## Calculated mean nearest-neighbour distance and density of crystals of space group C2/m

For 10 crystals of space group C2/m, I calculated the mean nearest-neighbour distance and density with PBE as implemented in SIESTA. The results are collected in the following table.

\begin{tabular}{lrr}
\hline
crystal & mean nearest-neighbour distance (Å) & density (g/cm³) \\
\hline
MoP2 & 2.4063 & 5.868 \\
Sr2TaAlO6 & 2.1131 & 6.530 \\
WMo5N6 & 2.1748 & 10.197 \\
Zr2Hf2CN3 & 2.2894 & 10.061 \\
Pb2BiPS6 & 2.4878 & 5.879 \\
CrPtO2 & 1.9917 & 10.288 \\
ScTaPb2S6 & 2.5613 & 5.963 \\
LiTaO3 & 1.9969 & 6.296 \\
Al3Co2Cu & 2.4879 & 5.724 \\
MgS2 & 2.2902 & 2.300 \\
\hline
\end{tabular}

The density ranges from 2.300 g/cm³ for MgS2 to 10.288 g/cm³ for CrPtO2. As a rule, though with some exceptions, I find a smaller mean nearest-neighbour distance for crystals whose density is higher. For ScTaPb2S6 and MgS2, the trend is reversed: ScTaPb2S6 has the higher density of the two (5.963 g/cm³ and 2.300 g/cm³), but the mean nearest-neighbour distance of ScTaPb2S6 (2.5613 Å) is larger than that of MgS2 (2.2902 Å). I find a mean density of 4.714 g/cm³ for the 3 crystals that contain sulfur, and 7.852 g/cm³ for the rest. Volumes obtained with PBE are usually slightly larger than measured ones, so the densities here are likely slightly too low. Calculations of this kind cannot tell whether every crystal listed here can be synthesised, and some are known only as computed structures.